For 13 films that contain phosphorus, we calculated work function and density of states near the Fermi level with PBEsol as implemented in Quantum ESPRESSO, and the results are collected below. For the structures, we relied on a prior relaxation with PBE.

```
crystal         crystal structure                     film  work function (eV)  DOS within 0.2 eV of the Fermi level (states/eV per atom)
B3SbP2(110)                     –  10 Å, Sb at the surface                 4.1                                                       0.18
InP(110)                rock salt                    3.9 Å                 4.7                                                       0.29
Ru2AsP(010)                Pmc2_1                   19.4 Å                 4.3                                                       0.54
Mn3P2Te(001)                    –   9 Å, Te at the surface                 4.4                                                       0.64
MnP(001)                        –    9 Å, P at the surface                 5.0                                                       0.64
Ta2AsP(010)                  Imm2                    8.6 Å                 4.8                                                       0.66
Mo3P2C(11-20)                   –   10 Å, C at the surface                 4.2                                                       0.66
LaRu2P2(101)               I4/mmm                   11.4 Å                 4.7                                                       0.70
Mo3P2N(11-20)                   –   10 Å, N at the surface                 4.1                                                       0.75
Mo3SbP2(11-20)                  –  10 Å, Sb at the surface                 4.7                                                       0.78
MoAsP(010)                 Cmc2_1                    5.8 Å                 4.9                                                       0.82
MoP(11-20)                      –   10 Å, P at the surface                 4.6                                                       0.90
TaNbAsP(010)                 Imm2                    5.1 Å                 4.5                                                       0.99
```

Looking at the density of states near the Fermi level, TaNbAsP(010) sits at the top with 0.99 states/eV per atom, while B3SbP2(110) is at the bottom with 0.18 states/eV per atom. In this table, the work function and the density of states near the Fermi level show no clear relation to each other.